## Crystals of three elements, with computed densities of states near the Fermi level

Calculations with WC in Quantum ESPRESSO 7.5 were carried out for 16 crystals of three elements, and the resulting densities of states near the Fermi level are tabulated below. All structures used here had been relaxed beforehand, with PBE. No calculation is needed for the mean atomic mass, which is determined by the formula of each crystal.

| crystal | structure | mean atomic mass (u) | DOS within 0.2 eV of the Fermi level (states/eV per atom) |
|---|---|---|---|
| ZnBi3N | Pm-3m | 141.27 | 0.523 |
| Pt2SiGe | P2_1/m | 122.72 | 0.261 |
| Hf2SiGe | Pmmm | 114.42 | 0.447 |
| LaPd2Ge2 | I4/mmm | 99.40 | 0.568 |
| La2CoNi | R3m | 98.86 | 1.198 |
| TaMoN2 | Pnnm | 76.23 | 0.456 |
| Ti2Co3Mo3 | Amm2 | 70.05 | 1.360 |
| TiNbCu2 | Pmm2 | 66.97 | 0.729 |
| CoNiGe2 | Pmc2_1 | 65.72 | 0.361 |
| Zr4HfN5 | R-3m | 61.34 | 0.351 |
| MnAl4Au | I422 | 59.97 | 0.394 |
| NiPdSi2 | P2_1/m | 55.32 | 0.352 |
| HfTi3Si4 | Pm | 54.30 | 0.303 |
| TaV3N4 | R-3m | 48.73 | 0.765 |
| CoNi2Si6 | P-3m1 | 38.31 | 0.192 |
| FeCoB2 | Pmn2_1 | 34.10 | 0.594 |

The mean atomic mass and the density of states near the Fermi level appear to vary independently of each other in this set. With mean atomic mass values of 99.40 u and 98.86 u, LaPd2Ge2 and La2CoNi are nearly matched, but the density of states near the Fermi level of LaPd2Ge2 (0.568 states/eV per atom) differs clearly from that of La2CoNi (1.198 states/eV per atom).